The effective electron mass and minimum direct gap of 19 crystals that contain germanium follow. They were calculated with VASP, using mBJ. The atomic positions and cells were relaxed with PBE before this step. The mean atomic mass is not a calculated result. It follows from the formula.

| crystal | structure | electron mass (mₑ) | mean atomic mass (u) | minimum direct gap (eV) |
|---|---|---|---|---|
| Al2SiGeO7 | Cm | 0.5 | 24.24 | 5.3 |
| Si2GeO6 | C2 | 0.7 | 24.98 | 7.0 |
| Sc2SiGeO7 | Cm | 3.1 | 27.51 | 5.8 |
| Mg4SiGe3N8 | P1 | 0.3 | 28.45 | 3.9 |
| Si3Ge3N8 | P-6 | 0.4 | 29.59 | 4.1 |
| Mg2ZrGeO6 | R3 | 0.9 | 30.85 | 5.5 |
| K2GeO3 | C2/c | 0.8 | 33.14 | 4.7 |
| TiGeO3 | Amm2 | 1.6 | 33.70 | 2.5 |
| Mg2GeSnN4 | Pc | 0.3 | 37.00 | 3.0 |
| ZrTiGe2O6 | I4mm | 0.5 | 38.03 | 3.3 |
| SiGeS4 | I-4 | 1.3 | 38.16 | 3.3 |
| SiGeSn2O8 | C2/m | 0.3 | 38.84 | 2.7 |
| ZrGeSn2O8 | Pmm2 | 0.3 | 44.11 | 2.3 |
| ScTaGe2O6 | Fm-3m | 0.4 | 46.72 | 2.6 |
| SiGe3Sn4N8 | P1 | 0.5 | 52.05 | 2.1 |
| HfGeO4 | P-4m2 | 0.4 | 52.52 | 2.5 |
| Hf2GeO6 | C2 | 1.3 | 58.40 | 7.1 |
| Hf3Ge3N8 | Imm2 | 0.3 | 61.82 | 2.0 |
| GeTe | R3m | 0.2 | 100.11 | 0.8 |

Of all entries, Hf2GeO6 has the largest minimum direct gap: 7.1 eV. At the other end is GeTe, with 0.8 eV. The mean atomic mass and the minimum direct gap tend to move in opposite directions. A higher mean atomic mass usually comes with a smaller minimum direct gap. Compare Hf2GeO6 and TiGeO3. The mean atomic mass of Hf2GeO6 is higher: 58.40 u against 33.70 u. But its minimum direct gap is larger: 7.1 eV against 2.5 eV.